For 7 crystals of space group P3m1, the density and volume per atom were calculated with PET-MAD-S 1.6 using UPET 0.3.1, and the table gives the results. Of the quantities shown, the mean atomic mass is the one set by the formula alone.

```
crystal	mean atomic mass (u)	density (g/cm³)	volume per atom (Å³)
Nb2Mo2CO3	54.7	8.501	10.688
CaZnO2	34.4	3.930	14.521
CdGeAsN	68.5	5.844	19.463
AlIn2As2N	70.1	5.340	21.790
Ge5Sn	80.3	5.318	25.077
AlGaSbAs	73.3	4.710	25.860
MgZn5Cd2Te8	99.8	5.390	30.744
```

The largest volume per atom in the table belongs to MgZn5Cd2Te8, at 30.744 Å³, and the smallest to Nb2Mo2CO3, at 10.688 Å³. Crystals with a larger volume per atom mostly have a higher mean atomic mass as well. CaZnO2 and Nb2Mo2CO3 run against this tendency: CaZnO2 has the larger volume per atom (14.521 Å³ against 10.688 Å³), yet its mean atomic mass is lower, 34.4 u against 54.7 u.